### Crystals of space group I-42d: band gap and density

In the following table, 14 crystals of space group I-42d are compared by their band gap and density. These values come from calculations with WC in SIESTA 5.4.2.

\begin{tabular}{lrr}
\hline
crystal & band gap (eV) & density (g/cm³) \\
\hline
La4Sn2Pb & 0.0 & 7.20 \\
GaAgTe2 & 0.2 & 5.95 \\
B2TeC & 0.2 & 5.75 \\
CdSnSb2 & 0.0 & 5.65 \\
InCuSe2 & 0.0 & 5.61 \\
ZnSnAs2 & 0.0 & 5.46 \\
GaCuSe2 & 0.2 & 5.46 \\
Ge2SiN4 & 2.4 & 5.00 \\
CdSiAs2 & 0.5 & 4.99 \\
MgCdTe2 & 1.6 & 4.76 \\
AlInAs2 & 0.8 & 4.72 \\
GeSe2 & 1.3 & 4.61 \\
CdCN2 & 2.7 & 3.78 \\
B2CS & 1.3 & 3.06 \\
\hline
\end{tabular}

In most cases, a crystal with a larger band gap has a lower density. GaAgTe2 departs from this tendency: its band gap is larger than that of ZnSnAs2 (0.2 eV against 0.0 eV), yet its density is higher (5.95 g/cm³ against 5.46 g/cm³). The density ranges from 3.06 g/cm³ for B2CS up to 7.20 g/cm³ for La4Sn2Pb. The mean density is 6.10 g/cm³ for the 3 crystals that contain tin and 4.88 g/cm³ for the others.